The table lists the maximum gap near the Fermi level and substitution energy of 11 tellurium-doped crystals, calculated with PBE in CP2K.

```
crystal	crystal structure	defect	max. gap near the Fermi level (eV)	substitution energy (eV)
Al5As3P2	R3m	Te-doped, cell of 30 atoms	1.41	1.4
Na3BrO	Pm-3m	Te-doped, cell of 40 atoms	1.79	2.4
Cs2LiCl3	Cmcm	Te-doped, cell of 24 atoms	2.87	3.4
Li4Br3Cl	Pm-3m	Te-doped, cell of 32 atoms	3.28	3.1
Li3BrCl2	P3m1	Te-doped, cell of 48 atoms	2.78	3.1
GeSe	–	Te-doped, sheet, cell of 36 atoms	1.12	0.4
Zn2SeS	P-4m2	Te-doped, cell of 32 atoms	1.33	0.9
Al5SbAs4	I-4	Te-doped, cell of 40 atoms	1.42	0.4
Sn2SeS3	Imm2	Te-doped, cell of 24 atoms	0.24	0.3
Al4SbAs3	Pmm2	Te-doped, cell of 32 atoms	1.05	0.5
NbCu3Se4	P-43m	Te-doped, cell of 32 atoms	1.30	0.3
```

Where the maximum gap near the Fermi level is larger, the substitution energy is mostly higher too. Te-doped Al5SbAs4 departs from this tendency: its maximum gap near the Fermi level is larger than that of Te-doped Zn2SeS (1.42 eV against 1.33 eV), yet its substitution energy is lower (0.4 eV against 0.9 eV). Only neutral defects are treated, and the energies assume that atoms are exchanged with the pure elements.